The table below lists the density of states near the Fermi level and net spin moment per atom of 14 crystals of space group P4/mmm that contain palladium, calculated with LDA in FLEUR. These values refer to structures relaxed beforehand with PBEsol. The mean atomic mass requires no calculation beyond the formula itself.

| crystal | mean atomic mass (u) | DOS within 0.2 eV of the Fermi level (states/eV per atom) | net moment per atom (μB) |
|---|---|---|---|
| CoPd3 | 95 | 1.67 | 0.7 |
| FePdPt2 | 138 | 1.27 | 1.0 |
| FePd6Pt | 111 | 1.23 | 0.6 |
| Co6PdPt | 82 | 1.22 | 1.3 |
| Fe5Co3Pd2 | 67 | 0.94 | 1.9 |
| Fe3Pd4Pt | 99 | 0.91 | 1.3 |
| Fe5Co4Pd | 62 | 0.85 | 2.0 |
| Fe2CoPd | 69 | 0.85 | 1.8 |
| Fe4CoPd5 | 81 | 0.83 | 1.5 |
| Fe4Co3Pd | 63 | 0.81 | 2.0 |
| MnFePd6 | 94 | 0.78 | 1.1 |
| Fe5Pd4Pt | 90 | 0.68 | 1.6 |
| TiFePd6 | 93 | 0.66 | 0.5 |
| BaMnPd2 | 101 | 0.52 | 1.1 |

Crystals with a larger net spin moment per atom tend to have a lower mean atomic mass, although the trend is not strict. Compare BaMnPd2 with TiFePd6. The net spin moment per atom is 1.1 μB for BaMnPd2 and 0.5 μB for TiFePd6, so it is larger for BaMnPd2, yet the mean atomic mass of BaMnPd2, 101 u, is higher than the 93 u of TiFePd6. The 7 crystals that contain cobalt have a mean net spin moment per atom of 1.6 μB, against 1.0 μB for the others.